Below are PBE+D3(BJ) values of gap between filled and empty levels and defect formation energy for 13 point defects in crystals that contain sulfur, all calculated with VASP 6.6.1.

\begin{tabular}{lrrrr}
\hline
crystal & crystal structure & defect & gap between filled and empty levels (eV) & defect formation energy (eV) \\
\hline
WMo3Se5S3 & P3m1 & Se-on-Mo antisite (site 1 of 3), cell of 36 atoms & 0.0 & 5.36 \\
WSeS & C2/m & W vacancy (site 1 of 2), cell of 23 atoms & 0.1 & 5.18 \\
Ga4TeSe2S & P3m1 & Ga vacancy (site 3 of 4), cell of 31 atoms & 0.0 & 1.21 \\
WMoSe2S2 & P3m1 & W vacancy (next to 6 Se), cell of 35 atoms & 0.0 & 4.84 \\
GeSnSe3S & P3m1 & S vacancy, cell of 23 atoms & 0.0 & 1.66 \\
ZrSnSeS3 & P3m1 & Sn-on-Se antisite, cell of 24 atoms & 0.0 & 1.11 \\
W2Mo2Se7S & P3m1 & S-on-W antisite (next to 3 S and 3 Se), cell of 36 atoms & 0.0 & 4.65 \\
In4TeSeS2 & P3m1 & In-on-S antisite (site 1 of 2), cell of 32 atoms & 0.0 & 2.69 \\
SnS2 & CdI2 type & S-on-Sn antisite, −2.4\% biaxial strain in the (0001) plane, cell of 27 atoms & 1.3 & 3.33 \\
W4Se3S5 & Pm & W vacancy (site 2 of 4), cell of 23 atoms & 0.0 & 4.78 \\
TaReMo2S8 & Pmm2 & Mo interstitial, cell of 25 atoms & 0.0 & 2.24 \\
Mo4Se3S5 & P3m1 & Se-on-S antisite (site 5 of 5), cell of 36 atoms & 0.6 & 0.46 \\
GaS & R-3m & Cu interstitial, cell of 29 atoms & 0.0 & 2.09 \\
\hline
\end{tabular}

The values of gap between filled and empty levels scatter without a clear dependence on defect formation energy. The highest defect formation energy in the table belongs to the Se-on-Mo antisite in WMo3Se5S3 (5.36 eV), the lowest defect formation energy to the Se-on-S antisite in Mo4Se3S5 (0.46 eV). Defect energies are for neutral defects, with atoms exchanged with the pure elements.